### Computed maximum gap near the Fermi level and defect formation energy for a set of point defects in crystals that contain indium

The table below lists the maximum gap near the Fermi level and defect formation energy of 11 point defects in crystals that contain indium, calculated with PBEsol in VASP 6.6.1.

| crystal | crystal structure | defect | max. gap near the Fermi level (eV) | defect formation energy (eV) |
|---|---|---|---|---|
| AlIn3N4 | Pm | Al-on-In antisite (site 2 of 3), cell of 32 atoms | 0.55 | −3.04 |
| Zn2InCuSe4 | I-42m | Cu vacancy, cell of 31 atoms | 0.57 | 0.72 |
| ScAl2InO6 | R3 | F interstitial, cell of 41 atoms | 2.90 | 1.69 |
| Al4Ga3InN8 | Pm | Ga-on-Al antisite (site 1 of 4), cell of 32 atoms | 2.11 | 1.73 |
| Ga3InP4 | R3m | In vacancy, cell of 31 atoms | 0.86 | 3.23 |
| ScInN2 | P-3m1 | N vacancy (next to 6 Sc), cell of 35 atoms | 0.42 | 3.76 |
| Sc3Ga2InN6 | Cm | In-on-Sc antisite (site 2 of 3), cell of 24 atoms | 1.75 | 4.70 |
| ScGaIn2O6 | R3 | In-on-Sc antisite, cell of 40 atoms | 2.17 | 4.82 |
| Al6InAs2P5 | Imm2 | Al vacancy (site 2 of 6), cell of 27 atoms | 1.04 | 4.91 |
| GaInCu2O4 | P-3m1 | Ga vacancy, cell of 31 atoms | 0.30 | 6.47 |
| Ga3InO6 | R3 | In interstitial, cell of 41 atoms | 1.41 | 6.54 |

For the crystals listed, defect formation energy and maximum gap near the Fermi level appear to be unrelated, at least in any clear way. The maximum gap near the Fermi level ranges from 0.30 eV for the Ga vacancy in GaInCu2O4 to 2.90 eV for the F interstitial in ScAl2InO6.

Defect energies are given for neutral defects, taking the pure elements as the source and sink of exchanged atoms.